# Table of effective electron mass, Poisson's ratio, elastic constant C12 and minimum direct gap for crystals of space group R3m

I ran r2SCAN calculations in GPAW 26.7.0 for 7 crystals of space group R3m and collected their effective electron mass, Poisson's ratio, elastic constant C12 and minimum direct gap in the table below.

| crystal | electron mass (mₑ) | Poisson's ratio | C12 (GPa) | minimum direct gap (eV) |
|---|---|---|---|---|
| Li3NbTe3Se | 1.436 | 0.28 | 4.4 | 2.174 |
| NbAg3Te3Se | 1.093 | 0.28 | 13.7 | 1.662 |
| NbCu3Te3Se | 0.983 | 0.23 | 21.7 | 1.647 |
| GaAlSb2 | 0.061 | 0.25 | 33.1 | 0.706 |
| ZnAlSbSe | 0.136 | 0.27 | 34.2 | 0.609 |
| Cd2SeS | 0.120 | 0.37 | 44.8 | 1.123 |
| ZnAlPSe | 0.358 | 0.28 | 50.2 | 2.655 |

I see a tendency for the elastic constant C12 to run against the effective electron mass: where the effective electron mass is larger, the elastic constant C12 is mostly lower. Not every crystal fits. Compared with GaAlSb2, ZnAlPSe has a larger effective electron mass (0.358 mₑ versus 0.061 mₑ) but a higher elastic constant C12 (50.2 GPa versus 33.1 GPa). Crystals that contain niobium (3 of them) average 13.3 GPa in elastic constant C12, while the remaining ones average 40.6 GPa. No crystal in the table exceeds ZnAlPSe in elastic constant C12 (50.2 GPa), and none falls below Li3NbTe3Se (4.4 GPa).